# Ionisation energy, band gap, electron affinity and surface energy of films that contain zinc

This entry collects calculated values of the ionisation energy, band gap, electron affinity and surface energy for 7 films that contain zinc. All calculations were carried out in GPAW with local orbitals at the PBE level.

```
crystal          crystal structure    film  ionisation energy (eV)  band gap (eV)  electron affinity (eV)  surface energy (J/m²)
ZnTe(110)              zinc blende   8.7 Å                   5.220           1.81                    3.41                  0.315
ZnCdTe2(11-20)                P3m1   4.5 Å                   5.540           2.64                    2.90                  0.215
ZnSnSb2(110)                 I-42d   4.5 Å                   4.672           0.59                    4.08                  0.422
CaZn2Sb2(10-11)              P-3m1   3.5 Å                   4.347           0.79                    3.56                  0.444
ZnSnO3(001)                   C2/m  23.0 Å                   7.587           1.46                    6.13                  0.846
MgZnF4(100)                   Cmmm  16.8 Å                   8.897           4.11                    4.79                  0.644
MgZnO2(11-20)                 P3m1   6.6 Å                   5.887           2.18                    3.70                  1.276
```

The highest ionisation energy in the table belongs to MgZnF4(100) (8.897 eV), the lowest to CaZn2Sb2(10-11) (4.347 eV). The band gap and the ionisation energy tend to increase together: where the band gap is larger, the ionisation energy is mostly higher too. The tendency does not hold for ZnCdTe2(11-20) and ZnSnO3(001). With a band gap of 2.64 eV, ZnCdTe2(11-20) exceeds ZnSnO3(001) (1.46 eV) in this respect, but its ionisation energy of 5.540 eV is lower than that of ZnSnO3(001), which is 7.587 eV.